Debye temperature, elastic constant C11 and mean nearest-neighbour distance for a set of crystals of space group P3m1

Listed: Debye temperature, elastic constant C11 and mean nearest-neighbour distance of 10 crystals of space group P3m1, computed with PET-MAD-S 1.6 in UPET.

```
crystal     elastic Debye temperature (K)  C11 (GPa)  mean nearest-neighbour distance (Å)
ZrTaNb2N4                           662.1      487.4                               2.2088
ZrWMo4N6                            630.8      445.8                               2.1739
GaBN2                               808.6      403.6                               1.6543
MoSi3C4                             801.0      396.0                               1.8993
Al3P2N                              594.7      157.3                               2.1299
Al6AsP5                             507.2      148.2                               2.3765
AlGaInAs3                           301.1      110.3                               2.4864
In3As2P                             242.9       98.9                               2.5978
MgZn2BeTe4                          228.4       75.2                               2.5939
GeSnPb2                             150.8       63.0                               2.7981
```

A tendency is seen: as the mean nearest-neighbour distance rises, the Debye temperature mostly falls. Compare ZrTaNb2N4 (mean nearest-neighbour distance 2.2088 Å, Debye temperature 662.1 K) with Al3P2N (mean nearest-neighbour distance 2.1299 Å, Debye temperature 594.7 K). ZrTaNb2N4 has the larger mean nearest-neighbour distance, yet the higher Debye temperature. The largest mean nearest-neighbour distance is found for GeSnPb2 (2.7981 Å), the smallest for GaBN2 (1.6543 Å).